Calculations with PBE+D3 in CP2K supplied the maximum atomic spin moment and gap between filled and empty levels of the 17 point defects in crystals that contain oxygen shown in the table. All structures had been relaxed with PBEsol prior to the calculations reported here.

| crystal | crystal structure | defect | max. spin moment of an atom (μB) | gap between filled and empty levels (eV) |
|---|---|---|---|---|
| AlGaIn2O6 | R3 | Pb-doped, cell of 40 atoms | 0.34 | 0.00 |
| CdHClO | P6_3mc | Ag-doped, cell of 32 atoms | 0.39 | 0.00 |
| CaIn2O4 | spinel | Ca vacancy, cell of 27 atoms | 0.51 | 0.12 |
| Mg3Zn2HgO6 | C2 | N-doped, cell of 36 atoms | 0.69 | 0.39 |
| AlInO3 | R3c | Pb-doped, cell of 40 atoms | 0.43 | 0.00 |
| GeTe2O6 | P2_1/c | 4.17% F | 0.83 | 0.77 |
| GeO2 | P4_2/mnm | N-doped, cell of 24 atoms | 0.93 | 0.91 |
| Zn2CuAs2O8 | P-1 | P-doped, cell of 26 atoms | 0.00 | 0.00 |
| SiO2 | P4_12_12 | Sb-doped, cell of 24 atoms | 0.49 | 0.81 |
| SnSiO4 | P2 | 8.33% N | 0.74 | 0.77 |
| Si2N2O | Cmc2_1 | Si vacancy, cell of 29 atoms | 0.87 | 0.33 |
| ZnAl2O4 | spinel | H interstitial, cell of 29 atoms | 0.67 | 0.62 |
| Si2GeO6 | C2 | Li interstitial, cell of 37 atoms | 0.78 | 0.12 |
| MgCdSn2O6 | R3 | Cd-on-Sn antisite (site 2 of 2), cell of 40 atoms | 0.29 | 0.29 |
| Al2O3 | R-3c | Pb-doped, cell of 40 atoms | 0.50 | 0.34 |
| LiAlSn2O6 | R3 | Li vacancy, cell of 39 atoms | 0.20 | 0.00 |
| Si2SnO6 | C2 | Sb-doped, cell of 36 atoms | 0.50 | 0.75 |

N-doped GeO2 shows the largest maximum atomic spin moment in the table (0.93 μB), while P-doped Zn2CuAs2O8 shows the smallest maximum atomic spin moment (0.00 μB). In most pairs of crystals, the one whose maximum atomic spin moment is larger also has the larger gap between filled and empty levels. The Si vacancy in Si2N2O has a larger maximum atomic spin moment than Sb-doped SiO2 (0.87 μB against 0.49 μB), yet its gap between filled and empty levels is smaller, at 0.33 eV against 0.81 eV.